**Table of maximum atomic spin moment and gap between filled and empty levels for point defects in crystals that contain chlorine**

The following table holds calculated maximum atomic spin moment and gap between filled and empty levels for 12 point defects in crystals that contain chlorine. The calculations used rVV10 and were run in the unnamed plane-wave code.

```
crystal	crystal structure	defect	max. spin moment of an atom (μB)	gap between filled and empty levels (eV)
MnCl2	R-3m	O-doped, cell of 36 atoms	4.3	0.521
CrCl3	R-3	Co-doped, cell of 32 atoms	2.6	1.239
CoCl2	C2/m	Co vacancy, cell of 35 atoms	2.5	0.000
VClO	Pmmn	Ar interstitial, +1.5% biaxial strain in the (001) plane, cell of 25 atoms	1.5	0.000
NiIClO8	R3	N-doped, cell of 33 atoms	1.5	0.469
MoCl3	C2/m	Mo vacancy, cell of 31 atoms	1.4	0.076
Ag2ReCl6	R-3	Ag-on-Re antisite, cell of 36 atoms	1.3	0.000
MgCl2	CdI2 type	Se-doped, +1% biaxial strain in the (0001) plane, cell of 54 atoms	0.5	0.473
BeCl2	Ibam	Se-doped, cell of 30 atoms	0.4	0.971
PaCl5	C2/c	25% Hf	0.4	0.110
ZrI2Cl2	P2/c	I vacancy, cell of 29 atoms	0.3	0.597
Hg3Bi2S2Cl8	C2/m	16.7% Pb	0.1	0.035
```

In this table, the maximum atomic spin moment and the gap between filled and empty levels are not related in any clear way.